### Computed work function, density of states near the Fermi level and net spin moment per atom of films that contain platinum

We report the work function, density of states near the Fermi level and net spin moment per atom of 11 films that contain platinum. All values were computed with PBEsol in Quantum ESPRESSO.

```
crystal	crystal structure	film	work function (eV)	DOS within 0.2 eV of the Fermi level (states/eV per atom)	net moment per atom (μB)
CoNiPt(010)	Imm2	7.2 Å	5.022	1.346	1.0
Ni3PdPt2(100)	–	8 Å, Pt at the surface	5.508	1.495	0.5
CoCuPt(11-20)	P3m1	6.6 Å	4.845	1.054	0.8
AlCo3Pt2(110)	–	11 Å, Al at the surface	4.617	1.341	0.9
CoNi2CuPt(001)	–	12 Å, Pt at the surface	5.504	1.322	0.6
FePt(110)	P4/mmm	5.7 Å	5.105	0.995	1.8
CoPd3Pt2(101)	–	14 Å, Co at the surface	5.063	1.500	0.6
Ni2CuPt(110)	–	8 Å, Cu at the surface	4.809	1.455	0.4
Fe2CoPt(110)	Pmmm	8.5 Å	4.970	0.887	2.0
NiPt(10-10)	R-3m	4.6 Å	5.357	1.753	0.6
Ni2Pt(10-11)	P-3m1	4.3 Å	5.254	1.777	0.6
```

The density of states near the Fermi level reaches its maximum of 1.777 states/eV per atom for Ni2Pt(10-11). Its minimum, 0.887 states/eV per atom, belongs to Fe2CoPt(110). Crystals with a higher density of states near the Fermi level tend to have a smaller net spin moment per atom. The trend is not strict.

Ni2Pt(10-11) and Ni2CuPt(110) run against this trend. Ni2Pt(10-11) has the higher density of states near the Fermi level (1.777 states/eV per atom against 1.455 states/eV per atom). Yet its net spin moment per atom is larger (0.6 μB against 0.4 μB). The trend likewise fails for CoNiPt(010) and CoCuPt(11-20). With 1.346 states/eV per atom against 1.054 states/eV per atom, CoNiPt(010) has the higher density of states near the Fermi level. The net spin moment per atom of CoNiPt(010) (1.0 μB) is still larger than that of CoCuPt(11-20) (0.8 μB). The 6 crystals that contain nickel have a mean density of states near the Fermi level of 1.525 states/eV per atom. The remaining crystals average 1.155 states/eV per atom.